## Computed shortest interatomic distance, band gap and density of selected crystals that contain silicon

This table gives shortest interatomic distance, band gap and density for 7 crystals that contain silicon. None of these values are measured. They come from PBE calculations carried out in the unnamed code.

| crystal | structure | shortest distance (Å) | band gap (eV) | density (g/cm³) |
|---|---|---|---|---|
| SiO2 | P3_221 | 1.63 | 5.7 | 2.49 |
| Si3N4 | P6_3/m | 1.74 | 4.2 | 3.14 |
| SiC | Pnma | 1.84 | 2.5 | 2.78 |
| CdSiP2 | chalcopyrite | 2.27 | 1.4 | 3.88 |
| Si3P4 | I-43d | 2.28 | 0.0 | 2.62 |
| HfSi2 | Cmcm | 2.42 | 0.0 | 7.93 |
| YSi | rock salt | 2.91 | 0.0 | 3.95 |

The band gap and the shortest interatomic distance tend to move in opposite directions here: a larger band gap usually comes with a smaller shortest interatomic distance.